The density of states near the Fermi level and Fermi velocity of 10 crystals that contain arsenic were calculated with PBEsol in FLEUR and are listed below. Before these calculations, the structures had been relaxed with r2SCAN. The mean atomic mass is not a calculated result. It follows from the formula.

| crystal | structure | DOS within 0.2 eV of the Fermi level (states/eV per atom) | mean atomic mass (u) | mean Fermi velocity (×10⁵ m/s) |
|---|---|---|---|---|
| MgSiAs2 | P3m1 | 0.2 | 50.56 | 2.75 |
| AlBSbAs | R3m | 0.2 | 58.62 | 3.96 |
| Cu2AsCl | P3m1 | 0.4 | 59.37 | 4.49 |
| TiAs | NiAs type | 0.8 | 61.39 | 2.96 |
| MgGeAs2 | R-3m | 0.6 | 61.69 | 6.22 |
| In2AsN | R3m | 0.2 | 79.64 | 3.77 |
| YAs | CsCl type | 0.6 | 81.91 | 3.67 |
| CdSnAs2 | R-3m | 0.6 | 95.24 | 7.48 |
| GaInSbAs | P4mm | 0.4 | 95.31 | 8.01 |
| Ag3As | Pmm2 | 0.3 | 99.63 | 7.20 |

Crystals with a higher mean atomic mass mostly have a higher Fermi velocity as well. This does not hold for YAs and Cu2AsCl. The mean atomic mass of YAs, 81.91 u, exceeds the 59.37 u of Cu2AsCl, but the Fermi velocity of YAs is lower: 3.67 ×10⁵ m/s against 4.49 ×10⁵ m/s. Fermi velocity: maximum 8.01 ×10⁵ m/s (GaInSbAs), minimum 2.75 ×10⁵ m/s (MgSiAs2).